This brief covers 10 crystals of space group R-3m. The densities in the table come from my PBEsol calculations in the unnamed plane-wave code. The mean atomic mass is not a calculated result. It follows directly from the formula.

<table>
<tr><th>crystal</th><th>density (g/cm³)</th><th>mean atomic mass (u)</th></tr>
<tr><td>Mo</td><td>10.2</td><td>96.0</td></tr>
<tr><td>Hf2C</td><td>12.8</td><td>123.0</td></tr>
<tr><td>MgMo</td><td>6.0</td><td>60.1</td></tr>
<tr><td>Ca</td><td>1.2</td><td>40.1</td></tr>
<tr><td>TaN</td><td>15.5</td><td>97.5</td></tr>
<tr><td>KBr</td><td>3.0</td><td>59.5</td></tr>
<tr><td>KTlS2</td><td>5.1</td><td>76.9</td></tr>
<tr><td>Mg5Cd3O8</td><td>5.6</td><td>36.7</td></tr>
<tr><td>Ti7Mo</td><td>5.5</td><td>53.9</td></tr>
<tr><td>P</td><td>3.4</td><td>31.0</td></tr>
</table>

On the whole, the density follows the mean atomic mass: a higher mean atomic mass mostly comes with a higher density. Compare KBr with Mg5Cd3O8: KBr has the higher mean atomic mass (59.5 u versus 36.7 u), but a density (3.0 g/cm³) that is lower than that of Mg5Cd3O8 (5.6 g/cm³). Why is KBr less dense than Mg5Cd3O8 when its atoms are heavier? Its volume per atom is 33.05 Å³, against 10.78 Å³ for Mg5Cd3O8, and that larger volume is enough to outweigh the higher mass. Likewise, Ca and P do not follow the pattern. The higher mean atomic mass belongs to Ca (40.1 u vs. 31.0 u for P), while the density of Ca, 1.2 g/cm³, is lower than that of P, 3.4 g/cm³. Ca is the less dense crystal despite its heavier atoms. The reason is its volume per atom, 54.49 Å³ compared with 15.01 Å³ for P, which more than offsets the extra mass. I find the highest density for TaN (15.5 g/cm³) and the lowest for Ca (1.2 g/cm³).